The table lists 9 films with (110) faces that contain silicon with their surface energy and density of states near the Fermi level. We calculated these values with PBEsol, using Quantum ESPRESSO 7.5.

| crystal | crystal structure | film | surface energy (J/m²) | DOS within 0.2 eV of the Fermi level (states/eV per atom) |
|---|---|---|---|---|
| TiMoSi4(110) | F222 | 8.1 Å | 2.60 | 0.51 |
| WSi2(110) | I4/mmm | 6.8 Å | 2.53 | 0.70 |
| ZrTiSi4(110) | F222 | 4.2 Å | 2.02 | 0.44 |
| CoSi2(110) | fluorite | 5.6 Å | 1.96 | 0.49 |
| RuSi(110) | CsCl type | 10.3 Å | 1.92 | 0.36 |
| CoNiSi4(110) | I4_1/amd | 5.7 Å | 1.88 | 0.57 |
| CoRuSi2(110) | P4/mmm | 8.1 Å | 1.38 | 0.39 |
| NiPdSi2(110) | P4mm | 9.1 Å | 1.01 | 0.26 |
| BaCaSi4(110) | C222_1 | 13.0 Å | 0.77 | 0.33 |

The density of states near the Fermi level spans from 0.26 states/eV per atom for NiPdSi2(110) to 0.70 states/eV per atom for WSi2(110). In most cases, the crystals with a higher density of states near the Fermi level also have a higher surface energy. CoNiSi4(110) and ZrTiSi4(110) run against this trend. CoNiSi4(110) has the higher density of states near the Fermi level (0.57 states/eV per atom against 0.44 states/eV per atom). Yet its surface energy is lower (1.88 J/m² against 2.02 J/m²).